Given: the ionisation energy, mean nearest-neighbour distance, electron affinity and minimum direct gap of 14 films that contain barium, as calculated with PBEsol in the unnamed plane-wave code.

| crystal | crystal structure | film | ionisation energy (eV) | mean nearest-neighbour distance (Å) | electron affinity (eV) | minimum direct gap (eV) |
|---|---|---|---|---|---|---|
| BaNiF6(11-20) | – | 11 Å, F at the surface | 8.310 | 1.902 | 7.237 | 1.2 |
| BaCaCu2O3(100) | – | 13 Å, Ca at the surface | 4.001 | 1.949 | 2.530 | 1.6 |
| BaMgF4(010) | Cmc2_1 | 14.6 Å | 8.030 | 2.075 | 1.372 | 6.7 |
| Ba2YNbO6(110) | Fm-3m | 6.0 Å | 5.034 | 2.101 | 2.621 | 2.5 |
| Ba3MoO6(010) | C2/m | 6.0 Å | 4.363 | 2.101 | 1.705 | 2.7 |
| Ba2Sn3O8(110) | C2/m | 17.1 Å | 4.965 | 2.128 | 2.983 | 2.1 |
| Ba2ZrO4(100) | I4/mmm | 6.3 Å | 3.688 | 2.220 | 1.278 | 2.6 |
| BaAgP(11-20) | P6_3/mmc | 8.9 Å | 3.309 | 2.693 | 2.683 | 0.6 |
| Ba2HfSe4(100) | I4/mmm | 5.1 Å | 4.769 | 2.734 | 3.151 | 1.7 |
| BaCd2As2(10-11) | P-3m1 | 13.9 Å | 4.337 | 2.779 | 3.927 | 0.4 |
| ThBaTe4(110) | C2/m | 5.7 Å | 5.115 | 2.986 | 4.104 | 1.1 |
| Ba2SrS3(001) | Immm | 13.2 Å | 3.774 | 3.001 | 1.834 | 2.0 |
| BaCl2(10-10) | P-62m | 20.7 Å | 6.849 | 3.060 | 2.339 | 4.5 |
| BaSe(110) | rock salt | 6.9 Å | 3.552 | 3.207 | 2.489 | 1.1 |

Crystals with a larger minimum direct gap mostly have a smaller electron affinity. An exception: Ba2Sn3O8(110) has a larger minimum direct gap than BaSe(110) (2.1 eV against 1.1 eV), and still its electron affinity of 2.983 eV is larger than that of BaSe(110), 2.489 eV.